**Density of states near the Fermi level and defect formation energy of titanium vacancies**

The table lists the density of states near the Fermi level and defect formation energy of 8 titanium vacancies, calculated with PBE in CP2K 2026.2.

| crystal | crystal structure | defect | DOS within 0.4 eV of the Fermi level (states/eV per atom) | defect formation energy (eV) |
|---|---|---|---|---|
| Hf2TiN3 | P-3m1 | Ti vacancy, cell of 47 atoms | 0.32 | 3.097 |
| TiCo2 | cubic Laves | Ti vacancy, cell of 23 atoms | 1.49 | 2.153 |
| TiWN | P3m1 | Ti vacancy, cell of 26 atoms | 0.49 | 3.280 |
| TiTaNbC3 | P3m1 | Ti vacancy, cell of 23 atoms | 0.27 | 6.384 |
| TiTaSi4 | F222 | Ti vacancy, cell of 35 atoms | 0.31 | 3.875 |
| Ti2Ag | I4/mmm | Ti vacancy, cell of 26 atoms | 0.85 | 2.225 |
| HfTi6N7 | C2/m | Ti vacancy (site 2 of 3), cell of 27 atoms | 0.35 | 3.231 |
| Ti8Si7Ge | P2/m | Ti vacancy (next to 8 Si and 4 Ti), cell of 31 atoms | 0.66 | 1.577 |

The Ti vacancy in TiCo2 has the highest density of states near the Fermi level in the set, 1.49 states/eV per atom, while the Ti vacancy in TiTaNbC3 has the lowest density of states near the Fermi level, 0.27 states/eV per atom. The density of states near the Fermi level tends to fall as the defect formation energy rises across the table. Compared with the Ti vacancy in Hf2TiN3, the Ti vacancy in TiWN goes against the tendency. Its defect formation energy is higher (3.280 eV against 3.097 eV), but its density of states near the Fermi level is higher (0.49 states/eV per atom against 0.32 states/eV per atom). Every defect carries no charge. The reference for exchanged atoms is the pure elements.